## Computed band gaps across crystals of space group P4/nmm

The table lists the band gaps of 6 crystals of space group P4/nmm, calculated with PBE+D3 in PySCF 2.15.1. Prior to these calculations, the structures were relaxed with PBE. The mean atomic mass is derived from the formula of each crystal and is not a calculated quantity.

| crystal | mean atomic mass (u) | band gap (eV) |
|---|---|---|
| CaClF | 32 | 6.104 |
| SrClF | 47 | 5.922 |
| LaCuSO | 63 | 1.770 |
| BaClF | 64 | 5.807 |
| LaCuSeO | 74 | 1.493 |
| LaCuTeO | 87 | 1.474 |

- The largest band gap in the table belongs to CaClF, at 6.104 eV. The smallest band gap belongs to LaCuTeO, at 1.474 eV.
- Across the table, the mean atomic mass generally falls as the band gap rises.
- BaClF and LaCuSO run against this tendency: BaClF has the larger band gap (5.807 eV against 1.770 eV), yet its mean atomic mass is higher (64 u against 63 u).
- In the series CaClF 6.104 eV, SrClF 5.922 eV, BaClF 5.807 eV, one element is replaced by the next one down its group, and the band gap falls at each step.
- The mean band gap is 1.579 eV among the 3 crystals that contain lanthanum and 5.944 eV among the others.